We computed the mean nearest-neighbour distance, elastic constant C12 and Young's modulus of 18 crystals of space group Pm-3m at the r2SCAN level in the unnamed code, and the table gathers the values.

```
crystal,mean nearest-neighbour distance (Å),C12 (GPa),Young's modulus (GPa)
CaB6,1.8666,6.39,229.91
Ca3GeAs,2.9617,10.23,53.23
CaSn3Se3S,2.9769,15.63,76.61
CaSn3S4,2.8933,18.58,82.76
BaB6,1.9540,26.69,318.02
La3AlN,2.7606,35.08,111.86
Mg3InC,2.4178,39.50,106.63
Sc3InC,2.4595,42.65,208.72
Sc3InN,2.4118,56.06,212.51
GaCd3C,2.4974,58.22,37.77
Sc3ZrN4,2.2581,108.36,425.15
NbO,2.1090,108.36,396.46
Sc3TiN4,2.2115,111.14,438.28
Sc3NbN4,2.2262,112.74,442.69
Hf3NbC4,2.2981,114.89,492.10
Zr3InN4,2.3122,115.57,304.14
Zr3TaC4,2.3199,116.99,469.34
TaO,2.1042,121.43,443.29
```

Broadly, where the mean nearest-neighbour distance is larger, the Young's modulus is lower. Compare Zr3TaC4 and CaB6. Zr3TaC4 has the larger mean nearest-neighbour distance, 2.3199 Å against 1.8666 Å, yet the Young's modulus of Zr3TaC4, at 469.34 GPa, is higher than the 229.91 GPa of CaB6. Another case runs against the tendency as well. Although the mean nearest-neighbour distance of Hf3NbC4 (2.2981 Å) is larger than that of BaB6 (1.9540 Å), the Young's modulus of Hf3NbC4 is higher than that of BaB6, with 492.10 GPa against 318.02 GPa. The mean nearest-neighbour distance is largest for CaSn3Se3S (2.9769 Å) and smallest for CaB6 (1.8666 Å).